## Work function, net spin moment per atom and density of states near the Fermi level across a set of films with (001) faces

Here are 10 films with (001) faces with their work function, net spin moment per atom and density of states near the Fermi level. Every value comes from a PBEsol calculation in SIESTA.

| crystal | crystal structure | film | work function (eV) | net moment per atom (μB) | DOS within 0.2 eV of the Fermi level (states/eV per atom) |
|---|---|---|---|---|---|
| MoO2(001) | P4_2/mnm | 6.3 Å | 4.491 | 0.000 | 0.32 |
| MnAlGe(001) | – | 12 Å, Al at the surface | 4.515 | 0.707 | 0.52 |
| Sr2CrO4(001) | I4/mmm | 19.1 Å | 2.201 | 0.281 | 0.39 |
| Ni(001) | fcc | 8.7 Å | 4.622 | 0.679 | 1.69 |
| Co2Ni2Cu(001) | Immm | 12.4 Å | 4.117 | 0.927 | 1.12 |
| VO2(001) | P4_2/mnm | 4.2 Å | 4.628 | 0.111 | 0.36 |
| Co4Ni(001) | Immm | 12.2 Å | 4.033 | 1.464 | 1.17 |
| Ni2Cu2Ru(001) | C2/m | 8.1 Å | 4.232 | 0.335 | 1.07 |
| CoS2(001) | Pa-3 | 8.1 Å | 4.739 | 0.000 | 0.49 |
| CoNi(001) | Pmmn | 17.1 Å | 3.958 | 1.200 | 1.19 |

Sort by density of states near the Fermi level and the net spin moment per atom mostly climbs along, though a few crystals step out of line. The trend fails for Ni(001) and Co2Ni2Cu(001). Ni(001) leads in density of states near the Fermi level, 1.69 states/eV per atom to 1.12 states/eV per atom, and yet its net spin moment per atom of 0.679 μB is smaller than the 0.927 μB of Co2Ni2Cu(001). Ni(001) has the highest density of states near the Fermi level in the table, 1.69 states/eV per atom, while MoO2(001) has the lowest, 0.32 states/eV per atom.